We calculated the lattice parameter a and density of 9 crystals of space group Fd-3m that contain nitrogen at the PET-OMAD-S level with UPET. The values are listed in the table below. The mean atomic mass requires no calculation, being determined by the composition of each crystal.

```
crystal,a (Å),density (g/cm³),mean atomic mass (u)
Si3N4,7.747,4.0,20.0
ScGaN2,8.701,5.8,35.7
Zr3N4,9.071,5.9,47.1
Ni3N4,7.878,6.3,33.2
CsW2N6,10.685,6.4,65.0
Ge3N4,8.226,6.5,39.1
Zr2CN,9.220,7.1,52.1
Sn3N4,9.039,7.4,58.9
Nb2CN,8.851,8.1,53.0
```

As a rule, though not in every case, the lattice parameter a is larger for crystals whose mean atomic mass is higher. A comparison of Sn3N4 and Zr2CN runs against this tendency. Sn3N4 has the higher mean atomic mass of the two (58.9 u against 52.1 u), while its lattice parameter a (9.039 Å) is smaller than that of Zr2CN (9.220 Å).

Replacing one element by the one below it in the same group raises the lattice parameter a at every step: Si3N4 7.747 Å, Ge3N4 8.226 Å, Sn3N4 9.039 Å. CsW2N6 shows the largest lattice parameter a of all entries, 10.685 Å. At the other end of the range lies Si3N4, with 7.747 Å.